This table holds calculated values of the mean nearest-neighbour distance and density for 7 crystals of space group P-42_1m. The calculations were done in CP2K 2026.2 at the LDA level.

```
crystal	mean nearest-neighbour distance (Å)	density (g/cm³)
SiGeO4	1.78	5.46
TiSiO4	1.79	4.38
ZrSiO4	1.82	5.12
TiSnO4	1.95	5.84
AlAgTe2	2.76	6.59
GaAgTe2	2.77	7.19
AgInTe2	2.83	7.19
```

Among these crystals, AgInTe2 has the largest mean nearest-neighbour distance, at 2.83 Å, and SiGeO4 the smallest mean nearest-neighbour distance, at 1.78 Å. There is a general tendency for the mean nearest-neighbour distance to be larger in crystals whose density is higher. Not every pair follows this. Although SiGeO4 has a higher density than TiSiO4 (5.46 g/cm³ against 4.38 g/cm³), its mean nearest-neighbour distance is smaller (1.78 Å against 1.79 Å). We should remember that volumes from LDA tend to be slightly too small, which makes the densities slightly too high.